Below are 11 crystals that contain oxygen. For each, the effective hole mass, band gap and mean nearest-neighbour distance were calculated with BLYP, using SIESTA.

| crystal | hole mass (mₑ) | band gap (eV) | mean nearest-neighbour distance (Å) |
|---|---|---|---|
| YTaO4 (P2/c) | 2.10 | 3.933 | 2.0031 |
| NaLaHf2O6 (I-42m) | 1.29 | 3.657 | 2.2005 |
| NaLaZr2O6 (I-42m) | 1.34 | 3.428 | 2.2179 |
| SiGeN2O (Cc) | 2.25 | 3.314 | 1.7309 |
| Sr2ZrO4 (I4/mmm) | 1.54 | 3.124 | 2.2085 |
| Ta2O5 (Pbam) | 5.14 | 2.807 | 1.8822 |
| La2PbO4 (Cmcm) | 1.36 | 2.730 | 2.4444 |
| KLiNb2O6 (R3) | 1.85 | 2.546 | 2.0079 |
| Nb2O5 (Pbam) | 5.09 | 2.285 | 1.8773 |
| LiTaO3 (P4/mbm) | 1.75 | 2.253 | 2.0823 |
| Nb2O5 (Pmmn) | 2.23 | 2.044 | 1.8875 |

- The mean nearest-neighbour distance reaches its maximum for La2PbO4 and its minimum for SiGeN2O. The two values are 2.4444 Å and 1.7309 Å.
- On the whole, the effective hole mass is smaller where the mean nearest-neighbour distance is larger. This is a tendency, not a law.
- Not every pair follows this. Ta2O5 has a mean nearest-neighbour distance of 1.8822 Å, and SiGeN2O one of 1.7309 Å. The effective hole mass of Ta2O5 is larger, however, at 5.14 mₑ compared with 2.25 mₑ.
- In mean nearest-neighbour distance, Nb2O5 (Pbam) and Nb2O5 (Pmmn) are nearly alike, at 1.8773 Å and 1.8875 Å. In effective hole mass they differ clearly, at 5.09 mₑ and 2.23 mₑ.